### Computed maximum atomic spin moment and degree of spin polarisation near the Fermi level of crystals that contain cobalt

The table lists the maximum atomic spin moment and degree of spin polarisation near the Fermi level of 12 crystals that contain cobalt, which we calculate with LDA in Quantum ESPRESSO. We take the crystal structures as relaxed with PBEsol and do not relax them again.

```
crystal   structure  max. spin moment of an atom (μB)  degree of spin polarisation (%)
Fe3Co2Ni     P4/mmm                              2.70                            74.59
Fe4Co5Pd       Cmmm                              2.56                             6.75
FeCo           Cmmm                              2.54                            64.30
Fe3Co4Ni       Amm2                              2.35                            41.37
Co3Ir        P4/mmm                              1.71                            17.97
CoNi         P4/mmm                              1.69                            73.75
Co2Ir     CdI2 type                              1.68                            21.09
CoNi      CsCl type                              1.60                            79.13
MnCoB2       Pmn2_1                              1.47                            42.03
CoNi2Ru        P3m1                              1.43                            33.81
CoCu      CsCl type                              1.42                            69.52
Co4NiRu3       Amm2                              1.42                             4.79
```

We find no clear connection between the degree of spin polarisation near the Fermi level and the maximum atomic spin moment here. Grouping the 4 crystals that contain iron gives a mean maximum atomic spin moment of 2.54 μB. Outside this group the mean is 1.55 μB.